Listed here are 9 indium-doped crystals together with their distance to the site's neighbours and substitution energy, which were computed with SevenNet-l3i5 using SevenNet.

```
crystal	crystal structure	defect	mean distance to neighbours (Å)	substitution energy (eV)
Ti2Ag	I4/mmm	In-doped, cell of 27 atoms	2.987	-0.2
Ti2CdPb	Pmmm	In-doped, cell of 32 atoms	3.033	-0.3
WSiC2	P3m1	In-doped, cell of 32 atoms	2.287	2.5
CdHg2S3	P3m1	In-doped, cell of 24 atoms	2.532	0.1
AuIrMo6	Pm-3	In-doped, cell of 32 atoms	2.861	0.0
Sc2Ge2O7	C2/m	In-doped, cell of 33 atoms	2.046	2.8
Cd5Te4S	R3m	In-doped, cell of 30 atoms	2.773	0.2
Nb3W	Fm-3m	In-doped, cell of 32 atoms	2.914	0.9
MnCo2Si	Heusler	In-doped, cell of 32 atoms	2.582	1.8
```

- At one end of the range stands In-doped Ti2CdPb, whose distance to the site's neighbours of 3.033 Å is the largest in the table, and at the other end In-doped Sc2Ge2O7, with 2.046 Å.
- In general, a higher substitution energy goes along with a smaller distance to the site's neighbours in this set.
- This is not without exceptions. In-doped Nb3W, whose substitution energy of 0.9 eV is higher than that of In-doped CdHg2S3 (0.1 eV), has a distance to the site's neighbours of 2.914 Å, which is larger than the 2.532 Å of In-doped CdHg2S3.

Only neutral defects are treated, and the energies assume that atoms are exchanged with the pure elements.